### Calculated mean nearest-neighbour distance, formation energy and minimum direct gap for crystals of four elements

This table lists the mean nearest-neighbour distance, formation energy and minimum direct gap of 14 crystals of four elements. The values were calculated with PBE+D3(BJ) in Quantum ESPRESSO. The calculations did not produce the mean atomic mass. It was worked out from the formula.

```json
[
  {"crystal": "MgZnH4O4 (C2/m)", "mean nearest-neighbour distance (Å)": 1.2056, "mean atomic mass (u)": 16, "formation energy (eV/atom)": -1.4697, "minimum direct gap (eV)": 3.38},
  {"crystal": "AlB2PN2 (Cm)", "mean nearest-neighbour distance (Å)": 1.5900, "mean atomic mass (u)": 18, "formation energy (eV/atom)": -0.5079, "minimum direct gap (eV)": 1.93},
  {"crystal": "CdBiClO2 (P2_1/m)", "mean nearest-neighbour distance (Å)": 2.2588, "mean atomic mass (u)": 78, "formation energy (eV/atom)": -1.2592, "minimum direct gap (eV)": 3.08},
  {"crystal": "InCuP2Se6 (P-31c)", "mean nearest-neighbour distance (Å)": 2.3132, "mean atomic mass (u)": 71, "formation energy (eV/atom)": -0.1864, "minimum direct gap (eV)": 0.16},
  {"crystal": "AlAuBr2Cl2 (Cm)", "mean nearest-neighbour distance (Å)": 2.3611, "mean atomic mass (u)": 76, "formation energy (eV/atom)": -0.9168, "minimum direct gap (eV)": 1.32},
  {"crystal": "GaInSeS (Cm)", "mean nearest-neighbour distance (Å)": 2.4488, "mean atomic mass (u)": 74, "formation energy (eV/atom)": -0.5550, "minimum direct gap (eV)": 1.43},
  {"crystal": "AlGaSbAs (P3m1)", "mean nearest-neighbour distance (Å)": 2.5137, "mean atomic mass (u)": 73, "formation energy (eV/atom)": -0.2007, "minimum direct gap (eV)": 0.28},
  {"crystal": "CuBiSCl2 (Cmcm)", "mean nearest-neighbour distance (Å)": 2.5514, "mean atomic mass (u)": 75, "formation energy (eV/atom)": -0.6957, "minimum direct gap (eV)": 0.67},
  {"crystal": "BaBiS2F (P4/nmm)", "mean nearest-neighbour distance (Å)": 2.6352, "mean atomic mass (u)": 86, "formation energy (eV/atom)": -1.8825, "minimum direct gap (eV)": 0.94},
  {"crystal": "In4TeSeS2 (R3m)", "mean nearest-neighbour distance (Å)": 2.6483, "mean atomic mass (u)": 91, "formation energy (eV/atom)": -0.4589, "minimum direct gap (eV)": 0.23},
  {"crystal": "Sb2As2Te3Se3 (Pm)", "mean nearest-neighbour distance (Å)": 2.6793, "mean atomic mass (u)": 101, "formation energy (eV/atom)": -0.0732, "minimum direct gap (eV)": 0.34},
  {"crystal": "K4SrSe2F2 (P4/mmm)", "mean nearest-neighbour distance (Å)": 2.7592, "mean atomic mass (u)": 49, "formation energy (eV/atom)": -1.7206, "minimum direct gap (eV)": 1.31},
  {"crystal": "Bi2SBr2O (P-4m2)", "mean nearest-neighbour distance (Å)": 2.8090, "mean atomic mass (u)": 104, "formation energy (eV/atom)": -0.8324, "minimum direct gap (eV)": 1.61},
  {"crystal": "Bi2Sb2Te3Se3 (Pm)", "mean nearest-neighbour distance (Å)": 2.9144, "mean atomic mass (u)": 128, "formation energy (eV/atom)": -0.2458, "minimum direct gap (eV)": 0.22}
]
```

In most cases, a larger mean nearest-neighbour distance goes with a higher mean atomic mass. The trend does not hold for K4SrSe2F2 and CdBiClO2. K4SrSe2F2 has a mean nearest-neighbour distance of 2.7592 Å, while CdBiClO2 has 2.2588 Å. However, K4SrSe2F2 has a mean atomic mass of 49 u, which is lower than the 78 u of CdBiClO2. A similar mean nearest-neighbour distance does not mean a similar mean atomic mass. K4SrSe2F2 and Bi2SBr2O show this with a mean nearest-neighbour distance of 2.7592 Å and 2.8090 Å, but a mean atomic mass of 49 u and 104 u.

These results do not prove that the crystals can be made. Some of the crystals exist only on paper.